Maximum zone-centre phonon frequency without LO shift, density, minimum optical phonon frequency and volume per atom of crystals of space group Pnma

The table lists maximum zone-centre phonon frequency without LO shift, density, minimum optical phonon frequency and volume per atom for 9 crystals of space group Pnma. All values were calculated with SevenNet-0 in SevenNet 0.13.0.

```
crystal	max. phonon at Γ, no LO shift (cm⁻¹)	density (g/cm³)	min. optical phonon at Γ (cm⁻¹)	volume per atom (Å³)
ThSe2	182.3	8.4	34.62	25.8
ThS2	305.5	7.2	32.96	22.6
Sc2Se3	243.9	5.1	33.90	21.4
In2SiO5	1033.6	5.0	37.60	13.9
NaFeAsO4	787.3	4.0	42.43	13.0
LaBO3	1319.2	5.2	80.59	12.7
LiScO2	653.3	2.9	101.11	12.0
CoSi	398.8	6.1	119.05	11.8
ZnSiO3	837.1	5.5	113.27	8.6
```

At the top for volume per atom stands ThSe2, with 25.8 Å³. At the bottom stands ZnSiO3, with 8.6 Å³. Where the volume per atom is larger, the minimum optical phonon frequency is mostly lower. ThSe2 and ThS2 go against this. ThSe2 has the larger volume per atom (25.8 Å³ against 22.6 Å³) but the higher minimum optical phonon frequency (34.62 cm⁻¹ against 32.96 cm⁻¹). The 5 crystals that contain oxygen have a mean volume per atom of 12.0 Å³. The others average 20.4 Å³.